Calculations with PBE in Quantum ESPRESSO were made for 16 films with (100) faces, and the minimum direct gap and mean nearest-neighbour distance obtained from them are listed below.

| crystal | crystal structure | film | minimum direct gap (eV) | mean nearest-neighbour distance (Å) |
|---|---|---|---|---|
| Ga4In2SbAsP4(100) | – | 8 Å, Sb at the surface | 1.28 | 2.43 |
| Cd3Se2S(100) | I-4m2 | 6.5 Å | 1.49 | 2.58 |
| AlGaO3(100) | C2/m | 17.7 Å | 3.03 | 1.86 |
| Cd4PbSe5(100) | Imm2 | 8.9 Å | 1.30 | 2.67 |
| AlPO4(100) | I-4 | 7.6 Å | 3.68 | 1.59 |
| LaAl2BiO6(100) | I-42m | 8.1 Å | 2.44 | 1.98 |
| ZrHfO4(100) | I-4m2 | 6.0 Å | 3.94 | 2.00 |
| HfO2(100) | Pca2_1 | 10.5 Å | 4.21 | 2.02 |
| Sr2HfTiO6(100) | I4/m | 8.5 Å | 2.92 | 2.06 |
| RbCuTe(100) | P4/nmm | 4.7 Å | 0.46 | 2.80 |
| Hg5Te3Se2(100) | C2 | 20.5 Å | 0.16 | 2.69 |
| BaSeO4(100) | Pnma | 9.2 Å | 3.61 | 1.84 |
| Sr2ZrTiO6(100) | I4/m | 5.7 Å | 3.56 | 2.02 |
| TiO2(100) | P4_2/mnm | 11.6 Å | 2.07 | 1.89 |
| BaS2(100) | Cmmm | 4.3 Å | 1.78 | 2.41 |
| SrCdGeTe4(100) | P-42m | 4.2 Å | 1.43 | 2.77 |

The largest minimum direct gap in the table was that of HfO2(100), 4.21 eV, and the smallest was that of Hg5Te3Se2(100), 0.16 eV. Where the mean nearest-neighbour distance was larger, the minimum direct gap was mostly smaller. An exception was found in HfO2(100) and AlGaO3(100). Although the mean nearest-neighbour distance was larger for HfO2(100) (2.02 Å) than for AlGaO3(100) (1.86 Å), the minimum direct gap of HfO2(100) was larger: 4.21 eV against 3.03 eV. The mean minimum direct gap was 3.27 eV for the 9 crystals that contain oxygen and 1.13 eV for the others.